**Band gaps for a set of crystals that contain zirconium**

We calculated the band gaps of 10 crystals that contain zirconium with PBE0@PBE in GPAW 26.7.0, and the table summarizes the results. Structural relaxation was done beforehand with r2SCAN. The mean atomic mass is included for reference. It is fixed by the formula, not computed.

| crystal | structure | band gap (eV) | mean atomic mass (u) |
|---|---|---|---|
| ZrWO5 | Pm | 3.017 | 50.7 |
| Zr3HfO8 | P-4m2 | 6.900 | 48.3 |
| BaSrZrHfO6 | P4mm | 5.952 | 59.1 |
| ZrSi3O8 | P-4m2 | 7.135 | 25.3 |
| ZrSnTeS3 | P2 | 2.876 | 72.3 |
| ZrHfO4 | Pc | 6.650 | 55.6 |
| Zr3HfS8 | P-4m2 | 2.576 | 59.1 |
| CaZrO3 | cubic perovskite | 5.945 | 35.9 |
| SrZr2SnO6 | P4/mmm | 4.892 | 48.5 |
| Zr3HfSe8 | P-4m2 | 1.940 | 90.3 |

The band gap and the mean atomic mass tend to move in opposite directions here: a larger band gap usually comes with a lower mean atomic mass. Compare BaSrZrHfO6 with ZrWO5. Although BaSrZrHfO6 has the larger band gap (5.952 eV versus 3.017 eV), its mean atomic mass of 59.1 u is higher than the 50.7 u of ZrWO5. The band gap ranges from 1.940 eV for Zr3HfSe8 to 7.135 eV for ZrSi3O8.